The table lists mean nearest-neighbour distance, surface energy, minimum direct gap and electron affinity for 11 films with (010) faces that contain sulfur, all calculated at the r2SCAN level with VASP.

```
crystal         crystal structure    film  mean nearest-neighbour distance (Å)  surface energy (J/m²)  minimum direct gap (eV)  electron affinity (eV)
AlGaS3(010)                    Cc   9.6 Å                                 2.23                    0.6                    2.466                    4.19
Zn3SeS2(010)                 Imm2  11.6 Å                                 2.31                    0.5                    2.524                    3.49
Cu2SnS3(010)                   Cc  11.6 Å                                 2.29                    0.5                    0.320                    4.68
MgCd2S3(010)                 Imm2  12.2 Å                                 2.46                    0.5                    2.492                    4.05
MgZn2CdS4(010)                 Cm   7.8 Å                                 2.32                    0.5                    3.034                    3.45
InCuSeS(010)                   Cc   8.0 Å                                 2.34                    0.5                    0.937                    4.22
GaInTeS2(010)                Imm2   7.5 Å                                 2.43                    0.4                    2.292                    3.10
Ag2SO4(010)                  Fddd   8.5 Å                                 1.73                    0.4                    1.892                    4.66
MgPbS2(010)                  Pmmn   8.5 Å                                 2.65                    0.3                    1.853                    3.05
BaSnS2(010)                P2_1/c  12.5 Å                                 2.69                    0.2                    2.370                    1.72
BiSI(010)                    Pnma   4.2 Å                                 2.73                    0.2                    2.644                    4.03
```

Between BaSnS2(010) (1.72 eV) and Cu2SnS3(010) (4.68 eV) lies the whole spread of electron affinity in this table. In general, the mean nearest-neighbour distance falls as the electron affinity rises, with a few departures. MgCd2S3(010) and MgZn2CdS4(010) go against this: MgCd2S3(010) has the larger electron affinity (4.05 eV against 3.45 eV), yet its mean nearest-neighbour distance is larger, 2.46 Å against 2.32 Å. For Cu2SnS3(010) the electron affinity is 4.68 eV and for Ag2SO4(010) it is 4.66 eV, nearly equal. The mean nearest-neighbour distance, however, is 2.29 Å for Cu2SnS3(010) and 1.73 Å for Ag2SO4(010).